We calculate the ionisation energy, electron affinity and band gap of 17 films that contain aluminium with HSE06 in VASP 6.6.1 and collect the values in the table below. The structures come from a prior relaxation with PBEsol.

\begin{tabular}{lrrrrr}
\hline
crystal & crystal structure & film & ionisation energy (eV) & electron affinity (eV) & band gap (eV) \\
\hline
AlGa2In2P5(010) & Imm2 & 6.0 Å & 5.6 & 4.778 & 0.8 \\
AlGaInSb3(11-20) & P3m1 & 6.6 Å & 5.1 & 4.544 & 0.6 \\
Al2BiAs(11-20) & P3m1 & 6.4 Å & 5.0 & 4.259 & 0.8 \\
Al3AsP2(11-20) & P3m1 & 7.8 Å & 6.1 & 4.141 & 2.0 \\
Al6SbAsP4(100) & – & 8 Å, Sb at the surface & 6.0 & 4.082 & 1.9 \\
AlAgS2(110) & I-42d & 6.0 Å & 6.8 & 4.034 & 2.8 \\
InAlN2(110) & I-42d & 5.0 Å & 5.8 & 3.946 & 1.8 \\
Al5Sb3P2(11-20) & – & 11 Å, P at the surface & 5.8 & 3.843 & 1.9 \\
AlGa2SbAs2(100) & Imm2 & 8.3 Å & 5.2 & 3.803 & 1.4 \\
AlGa2Sb3(100) & Imm2 & 8.7 Å & 5.0 & 3.768 & 1.3 \\
AlGaPN(11-20) & P3m1 & 5.2 Å & 5.8 & 3.682 & 2.2 \\
GaAlAs2(11-20) & P3m1 & 8.0 Å & 5.8 & 3.671 & 2.1 \\
AlSb(110) & zinc blende & 4.4 Å & 5.6 & 3.569 & 2.0 \\
AlInBAs3(100) & Imm2 & 3.8 Å & 4.8 & 3.559 & 1.3 \\
Al5As4P(100) & I-4m2 & 4.0 Å & 6.1 & 3.445 & 2.7 \\
AlBN2(010) & Pmc2\_1 & 5.0 Å & 5.9 & 2.915 & 3.0 \\
ScAlN2(010) & C2/m & 7.6 Å & 4.4 & 2.596 & 1.8 \\
\hline
\end{tabular}

The band gap ranges from 0.6 eV for AlGaInSb3(11-20) to 3.0 eV for AlBN2(010). Crystals with a larger band gap mostly have a higher ionisation energy as well. ScAlN2(010) and AlGa2In2P5(010) go against this tendency: ScAlN2(010) has the larger band gap (1.8 eV against 0.8 eV), yet its ionisation energy is lower (4.4 eV against 5.6 eV). Of the crystals, 4 contain indium. Their mean band gap is 1.1 eV, compared with 2.0 eV for the rest.